# Computed shear modulus, elastic constant C11 and elastic constant C44 for a set of crystals with the fcc structure

We calculated the shear modulus, elastic constant C11 and elastic constant C44 of 7 crystals with the fcc structure with PBEsol in VASP 6.6.1. The results are collected in the table below.

| crystal | shear modulus (GPa) | C11 (GPa) | C44 (GPa) |
|---|---|---|---|
| Cs | 0.8 | 2.5 | 2 |
| Yb | 10.4 | 21.7 | 21 |
| Gd | 19.5 | 50.2 | 27 |
| Sc | 25.1 | 74.1 | 35 |
| Lu | 28.9 | 74.8 | 36 |
| Pr | 20.3 | 32.3 | 42 |
| Cu | 58.8 | 205.5 | 92 |

As a rule of thumb for this table, the higher the elastic constant C11, the higher the shear modulus. Not every pair of crystals follows it. The tendency does not hold for Gd and Pr. For Gd, the elastic constant C11 is 50.2 GPa and the shear modulus is 19.5 GPa. For Pr, they are 32.3 GPa and 20.3 GPa. So Gd has the higher elastic constant C11 but the lower shear modulus.